Table of volume per atom and density for crystals that contain arsenic

This table gives calculated volume per atom and density for 6 crystals that contain arsenic. The method is PBEsol, and the calculations were done in Quantum ESPRESSO 7.5. The mean atomic mass is taken from the formula of each crystal. It is not a result of the calculations.

\begin{tabular}{lrrr}
\hline
crystal & volume per atom (Å³) & mean atomic mass (u) & density (g/cm³) \\
\hline
Al2B3As2P3 (Imm2) & 15.6 & 32.9 & 3.50 \\
AlGa5As2N4 (P3m1) & 14.6 & 48.5 & 5.52 \\
GaB2As3 (Imm2) & 16.3 & 52.7 & 5.38 \\
Ga4As3N (P-43m) & 19.3 & 64.7 & 5.55 \\
AlIn3As3N (P3m1) & 23.3 & 76.3 & 5.44 \\
Y2GaInAs4 (P4/mmm) & 23.0 & 82.8 & 5.98 \\
\hline
\end{tabular}

AlIn3As3N has the largest volume per atom in the table, 23.3 Å³. The smallest volume per atom belongs to AlGa5As2N4, at 14.6 Å³. There is a broad trend in the table. A larger volume per atom tends to go with a higher mean atomic mass, though not in every case. Not every crystal fits. Al2B3As2P3 has the larger volume per atom (15.6 Å³, against 14.6 Å³ for AlGa5As2N4) but the lower mean atomic mass (32.9 u, against 48.5 u).